**Results for crystals of space group P23: formation energy and lattice parameter a**

In this round I calculated formation energy and lattice parameter a for 6 crystals of space group P23 using SevenNet with SevenNet-0, and I list the values here. Mean atomic masses follow from the formulas alone. They are not output of the calculations.

```
crystal    mean atomic mass (u)  formation energy (eV/atom)   a (Å)
In6AsPO8                   57.7                      -1.191  6.6055
Ag6SbAsO8                  60.7                      -0.629  6.2932
Cu6AsPO8                   38.4                      -0.876  5.6478
Ag6AsNO8                   54.0                      -0.318  6.1364
Na6AsPO8                   23.2                      -1.934  6.0705
Li6AsPO8                   17.2                      -2.081  5.4977
```

Broadly, a crystal with a larger lattice parameter a also has a higher mean atomic mass in these results. The trend fails for In6AsPO8 and Ag6SbAsO8. In6AsPO8 leads in lattice parameter a, 6.6055 Å to 6.2932 Å, and yet its mean atomic mass of 57.7 u is lower than the 60.7 u of Ag6SbAsO8. In6AsPO8 comes out with the largest lattice parameter a in the table, 6.6055 Å, while the smallest lattice parameter a, 5.4977 Å, belongs to Li6AsPO8. Whether all of these crystals can actually be made is not shown by calculations like these, and some of them exist only on paper.